This table gives calculated values of the mean nearest-neighbour distance and work function for 11 films with (010) faces that contain tin. All calculations were carried out with PBEsol in GPAW 26.7.0.

| crystal | crystal structure | film | mean nearest-neighbour distance (Å) | work function (eV) |
|---|---|---|---|---|
| Si2GeSnC2(010) | Cm | 5.1 Å | 1.99 | 5.01 |
| HfSnO4(010) | Cmmm | 3.4 Å | 2.04 | 5.93 |
| Si3Ge3SnC(010) | Cm | 11.4 Å | 2.15 | 4.35 |
| Si3GeSn6As2(010) | – | 8 Å, As at the surface | 2.59 | 4.36 |
| VGeSn(010) | Fdd2 | 11.2 Å | 2.60 | 4.34 |
| AuPdSn8(010) | C222 | 5.8 Å | 2.75 | 4.17 |
| AgAu2Sn(010) | Cmcm | 10.2 Å | 2.88 | 4.65 |
| Ca2GaSn(010) | Amm2 | 9.1 Å | 2.90 | 3.03 |
| Sn3Te2Se(010) | C2/m | 6.6 Å | 2.98 | 4.20 |
| In2Sn(010) | C2/m | 6.7 Å | 3.15 | 4.06 |
| InSn(010) | C2/m | 10.1 Å | 3.16 | 4.03 |

The work function ranges from 3.03 eV for Ca2GaSn(010) to 5.93 eV for HfSnO4(010). As the work function becomes larger, the mean nearest-neighbour distance mostly becomes smaller, with some exceptions. Compare AgAu2Sn(010) with Si3Ge3SnC(010): AgAu2Sn(010) has the larger work function (4.65 eV against 4.35 eV) but the larger mean nearest-neighbour distance (2.88 Å against 2.15 Å).